### Log entry, crystals of space group P2_1/m: maximum zone-centre phonon frequency without LO shift, minimum direct gap, minimum optical phonon frequency and mean nearest-neighbour distance

For this entry we calculated the maximum zone-centre phonon frequency without LO shift, minimum direct gap, minimum optical phonon frequency and mean nearest-neighbour distance of 11 crystals of space group P2_1/m, using PBEsol as implemented in the unnamed code.

```
crystal	max. phonon at Γ, no LO shift (cm⁻¹)	minimum direct gap (eV)	min. optical phonon at Γ (cm⁻¹)	mean nearest-neighbour distance (Å)
GeSO3	919.05	3.166	74	1.649
PbTiO3	797.50	2.987	44	1.914
PbSO3	913.74	3.241	51	1.751
SiGe	483.89	0.542	78	2.374
KClO3	968.13	5.394	54	1.759
BaSO3	941.33	4.279	77	1.787
BaTiO3	812.60	4.066	50	1.969
Ge3P2N2	834.63	0.874	49	1.995
Sb4SeS5	317.09	1.066	20	2.546
YGa2N3	741.40	1.163	-88	1.980
Hf2GeN4	880.42	1.561	60	1.943
```

If you sort by maximum zone-centre phonon frequency without LO shift, you will see the mean nearest-neighbour distance fall as the maximum zone-centre phonon frequency without LO shift rises for most of the crystals, though not for every one. For KClO3 and GeSO3 the rule breaks down. The maximum zone-centre phonon frequency without LO shift is 968.13 cm⁻¹ for KClO3 and 919.05 cm⁻¹ for GeSO3, while the mean nearest-neighbour distance is 1.759 Å for KClO3 and 1.649 Å for GeSO3, so the mean nearest-neighbour distance of KClO3 is larger. We see the same kind of break with BaSO3 and PbSO3 too. For maximum zone-centre phonon frequency without LO shift, BaSO3 has 941.33 cm⁻¹ and PbSO3 has 913.74 cm⁻¹, so the maximum zone-centre phonon frequency without LO shift of BaSO3 is higher. For mean nearest-neighbour distance, however, BaSO3 has 1.787 Å and PbSO3 has 1.751 Å, which means the mean nearest-neighbour distance of BaSO3 is larger. The largest mean nearest-neighbour distance belongs to Sb4SeS5, with 2.546 Å, and the smallest mean nearest-neighbour distance to GeSO3, with 1.649 Å. For those new to these tables: negative frequencies are how imaginary modes are written here. Any such mode tells us the structure is not stable as built.